### Mean nearest-neighbour distance, maximum atomic spin moment and surface energy in films that contain manganese

Using PBE as implemented in VASP, the mean nearest-neighbour distance, maximum atomic spin moment and surface energy were computed for 16 films that contain manganese. The table summarizes these values.

```
crystal         crystal structure    film  mean nearest-neighbour distance (Å)  max. spin moment of an atom (μB)  surface energy (J/m²)
MnZnTeO(11-20)               P3m1   7.8 Å                               2.1261                             4.396                 -0.235
MnCdS2(11-20)                 R3m   6.1 Å                               2.3951                             4.283                  0.421
MnCrSe2(10-10)              P-3m1   9.9 Å                               2.6086                             3.996                  0.517
MnCoPd2(110)                 Pmmm   6.7 Å                               2.6097                             3.982                  1.450
MnTe(10-10)             NiAs type  14.6 Å                               2.8156                             3.881                  0.406
MnNiSb(110)          half-Heusler  10.4 Å                               2.5074                             3.835                  1.189
MnFeCoPt(110)                P4mm   4.1 Å                               2.4409                             3.771                  1.810
MnFeSe2(11-20)              P-3m1   7.6 Å                               2.4717                             3.760                  0.586
Mn2ZnNi(110)               P4/mmm   6.2 Å                               2.5088                             3.739                  1.505
MnSb(11-20)             NiAs type   8.2 Å                               2.6969                             3.488                  0.899
LaMn2Ge2(101)              I4/mmm   3.8 Å                               2.5612                             3.244                  1.356
Mn2SiGe(100)                 P2_1   4.6 Å                               2.4108                             2.890                  1.433
BaMn2P2(101)               I4/mmm   3.6 Å                               2.4300                             2.888                  1.108
LaMn2Si2(101)              I4/mmm   7.5 Å                               2.4717                             2.804                  1.583
MnP(001)                     Pnma  11.7 Å                               2.2714                             2.283                  1.952
MnRuP2(010)                Pmc2_1   6.1 Å                               2.2382                             1.281                  2.277
```

Crystals with a higher surface energy tend to have a smaller maximum atomic spin moment, although the relation is not strict. The comparison of MnFeCoPt(110) with BaMn2P2(101) runs against this pattern. Although MnFeCoPt(110) has a higher surface energy (1.810 J/m² versus 1.108 J/m²), its maximum atomic spin moment of 3.771 μB is larger than that of BaMn2P2(101) (2.888 μB).